**Calculated density and volume per atom for crystals that contain palladium**

I calculated the density and volume per atom of 15 crystals that contain palladium with PBE in VASP 6.6.1, and the results are in the table below.

| crystal | structure | density (g/cm³) | volume per atom (Å³) |
|---|---|---|---|
| Al2CdPd | Heusler | 6.7 | 16.82 |
| MnFe3CoPd3 | Pmm2 | 9.2 | 13.57 |
| Pd2SiGe | Pmn2_1 | 8.2 | 15.81 |
| CuPdIr4 | P4/mmm | 15.2 | 17.08 |
| MnFe4Pd2Pt | Pmmm | 10.4 | 13.76 |
| PdRuSi4 | R-3m | 5.6 | 15.68 |
| HgPd | P4/mmm | 14.1 | 18.14 |
| Co3PdSi4 | R3 | 7.0 | 11.72 |
| Pd4N | Pm-3m | 10.4 | 14.01 |
| Cu3Pd | P4/mmm | 9.6 | 12.89 |
| Al4CuPd | P4/mmm | 4.5 | 17.04 |
| Pd2Pt2SiGe3 | I4mm | 11.1 | 15.91 |
| MnCoPd | I4mm | 9.0 | 13.54 |
| CuPd | P4/mmm | 10.3 | 13.68 |
| MnFeNi9Pd | P4mm | 8.9 | 11.55 |

In this table, the volume per atom and the density are not related in any clear way. The relation behind all of this is simple. The density equals the mean atomic mass over the volume per atom, and with u and Å³ as units the factor 1.6605 turns it into g/cm³. Of all the crystals here, HgPd has the largest volume per atom (18.14 Å³), while MnFeNi9Pd has the smallest (11.55 Å³). As a rule, PBE overestimates volumes slightly compared with measurements, and the densities come out slightly too low as a result.